For this report I calculated the distance to the site's neighbours, substitution energy and change in volume per atom of 11 mercury-doped crystals with r2SCAN, using the unnamed code, and the results are collected in the table.

| crystal | crystal structure | defect | mean distance to neighbours (Å) | substitution energy (eV) | change in volume (%) |
|---|---|---|---|---|---|
| Sc3InN4 | Pmm2 | Hg-doped, +2% biaxial strain in the (001) plane, cell of 32 atoms | 2.3603 | 7.49 | 0.81 |
| ScAlIn2N4 | P-42m | Hg-doped, cell of 32 atoms | 2.2984 | 6.41 | 3.05 |
| In2Si2O7 | C2/m | Hg-doped, cell of 33 atoms | 2.3189 | 5.32 | 1.13 |
| Al2Ga3InN6 | P-4m2 | Hg-doped, cell of 48 atoms | 2.2344 | 3.35 | 0.32 |
| Al2Ga4As5N | Pm | Hg-doped, cell of 24 atoms | 2.5535 | 1.95 | 1.52 |
| Ga3InAs4 | Amm2 | Hg-doped, cell of 32 atoms | 2.5815 | 1.52 | -0.23 |
| Al2In3As5 | R3m | Hg-doped, cell of 40 atoms | 2.6113 | 1.44 | -0.20 |
| Cu3PSe4 | Pmn2_1 | Hg-doped, cell of 32 atoms | 2.6804 | 1.06 | 3.13 |
| In4Sb3As | P-43m | Hg-doped, cell of 32 atoms | 2.7673 | 1.00 | -0.40 |
| GaInSb2 | Cm | Hg-doped, cell of 24 atoms | 2.7781 | 0.92 | -0.58 |
| Sc6InCd | P-6m2 | Hg-doped, cell of 48 atoms | 3.1666 | 0.38 | -0.37 |

As far as I can see, the distance to the site's neighbours tends to be smaller where the substitution energy is higher, with some exceptions. For Hg-doped Sc3InN4 and Hg-doped Al2Ga3InN6, the relation is reversed. The substitution energy of Hg-doped Sc3InN4 is higher (7.49 eV against 3.35 eV), but its distance to the site's neighbours is larger (2.3603 Å against 2.2344 Å).

Here the defects carry no charge, and their energies assume that atoms are exchanged with the pure elements.